Here I collect 12 crystals that contain germanium and give their Poisson's ratio, minimum optical phonon frequency and Debye temperature, each calculated with PBEsol using the unnamed code.

| crystal | structure | Poisson's ratio | min. optical phonon at Γ (cm⁻¹) | elastic Debye temperature (K) |
|---|---|---|---|---|
| Ti2InGe | P6_3/mmc | 0.289 | 69.1 | 341.7 |
| LaCd2Ge2 | P-3m1 | 0.350 | 61.2 | 204.4 |
| Si3Ge2SnN8 | Pm | 0.286 | 83.8 | 595.9 |
| HfGeN2 | R3m | 0.367 | 129.5 | 330.7 |
| YMgGe | P6_3/mmc | 0.225 | 74.4 | 368.2 |
| Ge2SnTe2Se | Cm | 0.234 | 45.6 | 230.4 |
| LaCdGe | P6_3mc | 0.254 | 18.9 | 266.2 |
| IrGeP | Pmn2_1 | 0.235 | 111.8 | 447.2 |
| ZrGeN2 | P4/mmm | 0.320 | -160.5 | 507.4 |
| Cs4TiGeCl12 | R-3m | 0.273 | 27.2 | 144.3 |
| BaSrGe2O6 | Fm-3m | 0.211 | 71.5 | 621.3 |
| TiGeP2O | Cc | 0.148 | 67.2 | 261.2 |

The Poisson's ratio ranges from 0.148 for TiGeP2O to 0.367 for HfGeN2. If I sort the crystals by Poisson's ratio, the Debye temperatures show no clear pattern along the list. In Poisson's ratio, Ti2InGe and Si3Ge2SnN8 are nearly twins (0.289 and 0.286). In Debye temperature they are not, with 341.7 K for Ti2InGe and 595.9 K for Si3Ge2SnN8. The 3 crystals that contain nitrogen have a mean Poisson's ratio of 0.324, the others one of 0.247. I follow the usual convention here and write imaginary phonon frequencies as negative numbers. Any negative value in the table therefore marks a structure that is not stable in this form.